The table below lists 9 point defects in crystals that contain nitrogen with their density of states near the Fermi level, distance to the site's neighbours and change in volume per atom, all calculated with PBEsol in the unnamed code.

```
crystal,crystal structure,defect,DOS within 0.4 eV of the Fermi level (states/eV per atom),mean distance to neighbours (Å),change in volume (%)
TaN,WC type,"5.56% Hf, −2.4% biaxial strain in the (0001) plane",0.13,2.225,0.15
Nb2WCN2,Amm2,"Sb-doped, cell of 30 atoms",0.15,2.387,1.59
Hf2Ta3NbN6,P-6m2,"W-doped, cell of 48 atoms",0.27,2.151,-0.26
ZrN,rock salt,"O-doped, cell of 54 atoms",0.32,2.349,0.05
Hf2Ti3C2N3,R3m,"W-doped, cell of 40 atoms",0.33,2.196,-0.88
Hf4Ti3N7,R-3m,4.76% P,0.36,2.397,2.64
Ti6CN5,C2/m,10% O,0.38,2.173,0.26
Ca4In2N,I4_1/amd,"C-doped, cell of 28 atoms",0.41,2.432,1.99
WN,WC type,"Ag-doped, cell of 36 atoms",0.42,2.340,1.09
```

Crystals with a larger change in volume per atom mostly have a larger distance to the site's neighbours as well, although this is a tendency rather than a strict rule. Not every pair follows this. Although Ti6CN5 with 10% O has a larger change in volume per atom than O-doped ZrN (0.26 % against 0.05 %), its distance to the site's neighbours is smaller (2.173 Å against 2.349 Å). For the change in volume per atom, the two extremes are Hf4Ti3N7 with 4.76% P, at 2.64 %, and W-doped Hf2Ti3C2N3, at −0.88 %.